This step of the workflow collects the elastic constant C13 and shear modulus of 17 crystals of three elements, each calculated with HSE06 using the unnamed code.

| crystal | structure | C13 (GPa) | shear modulus (GPa) |
|---|---|---|---|
| NbAl5Rh4 | P4/mmm | 141 | 109.61 |
| NbAl5Ni4 | P4/mmm | 141 | 80.59 |
| Ti3C2N | I4/mmm | 140 | 230.41 |
| Ti3VC4 | I4/mmm | 138 | 224.94 |
| Ti3Co4Cu | R-3m | 128 | 65.35 |
| Ti2TaSi2 | P4/mbm | 120 | 119.74 |
| Hf3C2N | I4/mmm | 111 | 212.73 |
| Al3Co4Si | R3 | 107 | 113.06 |
| Ca2Ti2O5 | P4/mmm | 75 | 71.42 |
| SrPdGe3 | I4mm | 66 | 27.67 |
| LuSiO | R-3m | 61 | 73.09 |
| MgHfF6 | R-3 | 58 | 38.62 |
| MgHgO2 | R-3m | 52 | 30.71 |
| LaZnSi | P6_3/mmc | 41 | 62.46 |
| SrNiF6 | R-3m | 38 | 21.37 |
| HfZn3Al3 | R-3m | 34 | 54.72 |
| MgCdTe2 | P-4m2 | 32 | 14.05 |

- Taken together, the 3 crystals in the table that contain carbon have a mean elastic constant C13 of 130 GPa. For the other crystals, the mean is 78 GPa.
- In this table, a higher shear modulus mostly goes along with a higher elastic constant C13.
- NbAl5Ni4 and Hf3C2N are one counterexample. The shear modulus of Hf3C2N (212.73 GPa) is higher than that of NbAl5Ni4 (80.59 GPa), but the elastic constant C13 of Hf3C2N (111 GPa) is lower than that of NbAl5Ni4 (141 GPa).
- Likewise, LaZnSi has a higher shear modulus than SrPdGe3 (62.46 GPa and 27.67 GPa), while its elastic constant C13 is lower than that of SrPdGe3 (41 GPa and 66 GPa).